I calculated the effective hole mass and mean nearest-neighbour distance of 7 crystals that contain selenium with r2SCAN, using GPAW, and collected the results in the following table.

| crystal | structure | hole mass (mₑ) | mean nearest-neighbour distance (Å) |
|---|---|---|---|
| K6ZnSe4 | P6_3mc | 1.170 | 2.93 |
| AlGaAg2Se4 | I-4 | 0.377 | 2.47 |
| Sn6Pb2Te2Se5S | Pm | 0.695 | 2.76 |
| ZrSnSe2S2 | P-4 | 1.463 | 2.46 |
| Mg4TeSe3 | P-43m | 0.538 | 2.61 |
| NaAgSe | P4/mmm | 0.373 | 2.83 |
| NbCu3Se4 | I-42m | 0.593 | 2.42 |

K6ZnSe4 had the largest mean nearest-neighbour distance of all the crystals, 2.93 Å, whereas the mean nearest-neighbour distance of NbCu3Se4 was the smallest, 2.42 Å. I looked for a link between effective hole mass and mean nearest-neighbour distance but found none that was clear in these data.